Volumes per atom across crystals that contain oxygen

The values in this table are volumes per atom for 12 crystals that contain oxygen, calculated in the unnamed code at the r2SCAN+D4 level. The mean atomic mass in the table is not a calculated result. It follows directly from the formula.

```json
[
  {"crystal": "BaO (rock salt)", "volume per atom (Å³)": 21.15, "mean atomic mass (u)": 76.7},
  {"crystal": "Ag2O (Pn-3m)", "volume per atom (Å³)": 17.71, "mean atomic mass (u)": 77.2},
  {"crystal": "La2O3 (P-3m1)", "volume per atom (Å³)": 16.30, "mean atomic mass (u)": 65.2},
  {"crystal": "TeO2 (P2_12_12_1)", "volume per atom (Å³)": 15.36, "mean atomic mass (u)": 53.2},
  {"crystal": "CeO2 (fluorite)", "volume per atom (Å³)": 13.32, "mean atomic mass (u)": 57.4},
  {"crystal": "KTaO3 (cubic perovskite)", "volume per atom (Å³)": 12.66, "mean atomic mass (u)": 53.6},
  {"crystal": "Cu2O (Pn-3m)", "volume per atom (Å³)": 12.63, "mean atomic mass (u)": 47.7},
  {"crystal": "TiO2 (I4_1/amd)", "volume per atom (Å³)": 11.32, "mean atomic mass (u)": 26.6},
  {"crystal": "HfO2 (fluorite)", "volume per atom (Å³)": 10.73, "mean atomic mass (u)": 70.2},
  {"crystal": "V2O5 (C2/c)", "volume per atom (Å³)": 10.10, "mean atomic mass (u)": 26.0},
  {"crystal": "MgO (WC type)", "volume per atom (Å³)": 9.58, "mean atomic mass (u)": 20.2},
  {"crystal": "NiO (rock salt)", "volume per atom (Å³)": 9.12, "mean atomic mass (u)": 37.3}
]
```

Of all the entries, BaO comes out with the largest volume per atom (21.15 Å³) and NiO with the smallest (9.12 Å³). If you compare mean atomic masses and volumes per atom, the crystals with the higher mean atomic masses mostly also have the larger volumes per atom. The trend does not hold everywhere. HfO2 has a higher mean atomic mass than TeO2 (70.2 u vs. 53.2 u), and still its volume per atom (10.73 Å³) is smaller than that of TeO2 (15.36 Å³). V2O5 and NiO break the pattern as well. Although NiO has the higher mean atomic mass (37.3 u, compared with 26.0 u for V2O5), its volume per atom of 9.12 Å³ is smaller than the 10.10 Å³ of V2O5.